**Computed values of density of states near the Fermi level and work function for films that contain ruthenium**

Calculations with PBEsol in Quantum ESPRESSO give the density of states near the Fermi level and work function listed below for 12 films that contain ruthenium.

| crystal | crystal structure | film | DOS within 0.2 eV of the Fermi level (states/eV per atom) | work function (eV) |
|---|---|---|---|---|
| CuRuBC(010) | Amm2 | 5.3 Å | 0.761 | 5.08 |
| Rh5Ru(100) | C2/m | 11.3 Å | 1.251 | 5.07 |
| NiRuSi(10-10) | P-62m | 11.5 Å | 1.007 | 5.05 |
| Al4Co3Ru(110) | P4/mmm | 6.1 Å | 0.986 | 4.90 |
| VRuO4(100) | Cmmm | 9.8 Å | 0.540 | 5.27 |
| NiRuSi4(100) | C2/m | 12.4 Å | 0.348 | 5.03 |
| RuMo(11-20) | WC type | 5.5 Å | 1.145 | 4.44 |
| NiPtRu2(110) | Pmmm | 4.3 Å | 1.559 | 5.39 |
| Al2RhRu(110) | – | 10 Å, Al at the surface | 0.600 | 4.82 |
| RuSn2(101) | I4/mcm | 4.2 Å | 0.875 | 4.52 |
| ZrRuAs(10-10) | P-62m | 22.7 Å | 0.660 | 3.73 |
| NbRuO2(110) | – | 8 Å, Ru at the surface | 0.667 | 4.95 |

Of all crystals listed, NiPtRu2(110) has the largest work function (5.39 eV), while ZrRuAs(10-10) has the smallest (3.73 eV). Within this table, the density of states near the Fermi level and the work function appear to be unrelated. For ZrRuAs(10-10) and NbRuO2(110), the density of states near the Fermi level is nearly equal (0.660 states/eV per atom and 0.667 states/eV per atom), while the work function differs markedly (3.73 eV and 4.95 eV).